Calculations with PET-MAD-S 1.6 in UPET give the surface energy and mean nearest-neighbour distance listed below for 13 films with (001) faces that contain platinum.

```json
[
  {"crystal": "PdPtTe4(001)", "crystal structure": "P2_1/c", "film": "6.6 Å", "surface energy (J/m²)": 0.16, "mean nearest-neighbour distance (Å)": 2.691},
  {"crystal": "Li2PtF6(001)", "crystal structure": "P4_2/mnm", "film": "4.6 Å", "surface energy (J/m²)": 0.43, "mean nearest-neighbour distance (Å)": 1.919},
  {"crystal": "PtBiTe(001)", "crystal structure": "P2_13", "film": "6.8 Å", "surface energy (J/m²)": 0.46, "mean nearest-neighbour distance (Å)": 2.720},
  {"crystal": "PtSn4(001)", "crystal structure": "Ccce", "film": "9.6 Å", "surface energy (J/m²)": 0.60, "mean nearest-neighbour distance (Å)": 2.676},
  {"crystal": "PtSb2(001)", "crystal structure": "Pa-3", "film": "12.9 Å", "surface energy (J/m²)": 0.92, "mean nearest-neighbour distance (Å)": 2.645},
  {"crystal": "PtGe(001)", "crystal structure": "Pnma", "film": "12.2 Å", "surface energy (J/m²)": 1.15, "mean nearest-neighbour distance (Å)": 2.510},
  {"crystal": "GaPt(001)", "crystal structure": "P2_13", "film": "5.0 Å", "surface energy (J/m²)": 1.16, "mean nearest-neighbour distance (Å)": 2.514},
  {"crystal": "Al2CuPt(001)", "crystal structure": "P2_1", "film": "4.8 Å", "surface energy (J/m²)": 1.31, "mean nearest-neighbour distance (Å)": 2.458},
  {"crystal": "Ag2Pt3(001)", "crystal structure": "C2/m", "film": "9.0 Å", "surface energy (J/m²)": 1.34, "mean nearest-neighbour distance (Å)": 2.742},
  {"crystal": "Sc2Pt(001)", "crystal structure": "Pnma", "film": "8.3 Å", "surface energy (J/m²)": 1.42, "mean nearest-neighbour distance (Å)": 2.621},
  {"crystal": "AlPt(001)", "crystal structure": "P2_13", "film": "4.9 Å", "surface energy (J/m²)": 1.54, "mean nearest-neighbour distance (Å)": 2.506},
  {"crystal": "PtSi(001)", "crystal structure": "Pnma", "film": "8.9 Å", "surface energy (J/m²)": 1.58, "mean nearest-neighbour distance (Å)": 2.422},
  {"crystal": "VPt2(001)", "crystal structure": "Immm", "film": "12.6 Å", "surface energy (J/m²)": 2.15, "mean nearest-neighbour distance (Å)": 2.679}
]
```

Knowing the surface energy of a crystal in this table gives no clear indication of its mean nearest-neighbour distance. The largest mean nearest-neighbour distance in the table belongs to Ag2Pt3(001), at 2.742 Å, and the smallest to Li2PtF6(001), at 1.919 Å.